We begin with a table of 10 crystals of four elements and their mean nearest-neighbour distances. The values come from calculations with PBE+D3, carried out in CP2K. We should keep in mind that the mean atomic mass is taken from the formula. It is not a calculated result.

```
crystal             mean atomic mass (u)  mean nearest-neighbour distance (Å)
Al2AgSn2Sb (P-6m2)                    87                                2.905
AlInSbAs (Pm)                         85                                2.595
Zn2InAgSe4 (I-42m)                    84                                2.508
Cu2ZnSnSe4 (I-42m)                    78                                2.446
GaInSeS (R3m)                         74                                2.518
Al2Ga2Sb3P (Pm)                       74                                2.536
AlGaSbP (Pmm2)                        62                                2.483
Al2SbAs2P (Cm)                        59                                2.446
Al2SbP2N (I-4m2)                      42                                2.213
SrLiAl3P4 (P-43m)                     33                                2.415
```

- Crystals with a higher mean atomic mass tend to have a larger mean nearest-neighbour distance as well.
- An exception is Zn2InAgSe4. Its mean atomic mass (84 u) is higher than that of Al2Ga2Sb3P (74 u), while its mean nearest-neighbour distance (2.508 Å) is smaller than that of Al2Ga2Sb3P (2.536 Å).
- Of all the crystals listed, Al2AgSn2Sb has the largest mean nearest-neighbour distance, at 2.905 Å. The smallest mean nearest-neighbour distance belongs to Al2SbP2N, at 2.213 Å.